Calculations with PET-OMat-S, carried out in UPET 0.3.1, provide the isotopically pure lattice thermal conductivity at 300 K, bulk modulus, Debye temperature and Poisson's ratio of the 10 crystals of space group I-42d listed below.

```
crystal	lattice thermal conductivity at 300 K, single isotopes (W/(m K))	bulk modulus (GPa)	elastic Debye temperature (K)	Poisson's ratio
ZnGeN2	50.65	158.12	584.43	0.2500
AlGaBi2	12.66	35.33	185.76	0.2534
MgGeN2	57.96	143.52	625.07	0.2635
InBN2	18.93	210.43	655.61	0.2659
CdPbP2	13.12	47.87	211.65	0.3077
CuInS2	7.24	64.48	276.46	0.3299
InCuSe2	5.54	53.79	218.90	0.3315
ScInN2	33.46	125.49	402.18	0.3386
MgHgTe2	1.11	34.71	150.62	0.3416
MgHgS2	1.24	52.48	220.84	0.3469
```

The isotopically pure lattice thermal conductivity at 300 K tends to decrease as the Poisson's ratio increases. Crystals whose Poisson's ratio is higher mostly show a lower isotopically pure lattice thermal conductivity at 300 K. This does not hold for ScInN2 and AlGaBi2. The Poisson's ratio is 0.3386 for ScInN2 and 0.2534 for AlGaBi2, whereas the isotopically pure lattice thermal conductivity at 300 K is 33.46 W/(m K) for ScInN2 and 12.66 W/(m K) for AlGaBi2, so that the isotopically pure lattice thermal conductivity at 300 K of ScInN2 is higher. Despite closely similar values of Poisson's ratio (0.3386 for ScInN2, 0.3416 for MgHgTe2), the isotopically pure lattice thermal conductivity at 300 K is 33.46 W/(m K) for ScInN2 and 1.11 W/(m K) for MgHgTe2. The 4 crystals that contain nitrogen have a mean Poisson's ratio of 0.2795, compared with 0.3185 for the remaining crystals.